# Calculated Fermi velocity and density for crystals of two elements

Listed are 9 crystals of two elements with their Fermi velocity and density, as calculated with r2SCAN in VASP 6.6.1.

| crystal | structure | mean Fermi velocity (×10⁵ m/s) | density (g/cm³) |
|---|---|---|---|
| RhRu3 | P-6m2 | 5.6 | 12.4 |
| TaMo3 | Cu3Au type | 3.4 | 11.7 |
| Ru2P | antifluorite | 5.0 | 9.2 |
| NiSb | rock salt | 9.2 | 8.4 |
| Ac3La | Cu3Au type | 3.1 | 7.7 |
| LaTe | CsCl type | 3.8 | 7.2 |
| Zr2Zn | I4/mmm | 3.3 | 6.7 |
| CuSe | P4_2/mmc | 7.4 | 5.7 |
| SiSn | rock salt | 13.1 | 5.5 |

RhRu3 has the highest density in the table, 12.4 g/cm³. The lowest density, 5.5 g/cm³, belongs to SiSn. No clear link between the density and the Fermi velocity appears here.